Point defects in crystals that contain silicon: substitution energy, density of states near the Fermi level, distance to the site's neighbours and change in volume per atom

The table lists the substitution energy, density of states near the Fermi level, distance to the site's neighbours and change in volume per atom of 17 point defects in crystals that contain silicon, calculated with PBEsol in the unnamed code.

```
crystal     crystal structure                                                             defect  substitution energy (eV)  DOS within 0.4 eV of the Fermi level (states/eV per atom)  mean distance to neighbours (Å)  change in volume (%)
Ti3Ta2Si3                Ama2                                         As-doped, cell of 32 atoms                      0.07                                                      0.773                            2.754                   0.2
Ti5Si3               P6_3/mcm                                         Sb-doped, cell of 48 atoms                      0.93                                                      0.721                            2.786                   1.2
Ti2SiGe                  C2/m                                         Ga-doped, cell of 28 atoms                      0.20                                                      0.626                            2.790                   0.2
BaSi2                  P6/mmm                                         Ca-doped, cell of 36 atoms                      0.45                                                      0.534                            3.360                  -1.3
LaMnSi2                  Cmcm  Gd-doped, −1% biaxial strain in the (010) plane, cell of 32 atoms                     -0.17                                                      0.510                            3.136                  -0.6
Ti2PtIrSi4                 Pm                                         Mg-doped, cell of 32 atoms                      1.81                                                      0.449                            2.637                   1.1
TiSi                     Pnma                                         Ga-doped, cell of 32 atoms                      0.68                                                      0.415                            2.595                   0.6
Ni4Si3Ge                   R3                                         As-doped, cell of 32 atoms                      0.60                                                      0.391                            2.485                   0.6
Ti2Si3Ge                   P2                                         Bi-doped, cell of 36 atoms                      1.95                                                      0.346                            2.802                   2.3
Pt2SiGe                P2_1/m                                         Ga-doped, cell of 32 atoms                     -0.20                                                      0.246                            2.665                   0.1
TaW2Si6                  C2/m                                          V-doped, cell of 45 atoms                     -0.01                                                      0.236                            2.591                  -0.8
NbSi5C6                  P3m1                                          B-doped, cell of 48 atoms                      1.81                                                      0.227                            1.933                   0.9
NiPdSi                   Amm2                                         As-doped, cell of 27 atoms                      1.08                                                      0.226                            2.446                   1.0
Mo3Si5Ge                 Fmm2                                         As-doped, cell of 27 atoms                      0.97                                                      0.181                            2.654                   0.9
WSi2                   I4/mmm                                         Ni-doped, cell of 27 atoms                      1.84                                                      0.176                            2.589                  -0.5
Si2GeSn                  P3m1                                          S-doped, cell of 36 atoms                     -0.11                                                      0.172                            2.619                  -1.6
Si2GeSnC2                P3m1                                         In-doped, cell of 36 atoms                      1.50                                                      0.169                            2.185                   1.2
```

The distance to the site's neighbours and the density of states near the Fermi level tend to increase together: crystals with a larger distance to the site's neighbours mostly have a higher density of states near the Fermi level. This does not hold for As-doped Mo3Si5Ge and As-doped Ni4Si3Ge: As-doped Mo3Si5Ge has the larger distance to the site's neighbours of the two, 2.654 Å compared with 2.485 Å, while its density of states near the Fermi level of 0.181 states/eV per atom is lower than the 0.391 states/eV per atom of As-doped Ni4Si3Ge. Of the crystals in the table, 6 contain titanium. Their mean density of states near the Fermi level is 0.555 states/eV per atom, while that of the others is 0.279 states/eV per atom. The distance to the site's neighbours of Mg-doped Ti2PtIrSi4 is 2.637 Å and that of Ni-doped WSi2 is 2.589 Å, almost equal. Their densities of states near the Fermi level differ clearly, 0.449 states/eV per atom against 0.176 states/eV per atom. Of all crystals in the table, As-doped Ti3Ta2Si3 has the highest density of states near the Fermi level, at 0.773 states/eV per atom. In-doped Si2GeSnC2 has the lowest, at 0.169 states/eV per atom.

Here the defects carry no charge, and the energies are calculated for atoms exchanged with the pure elements.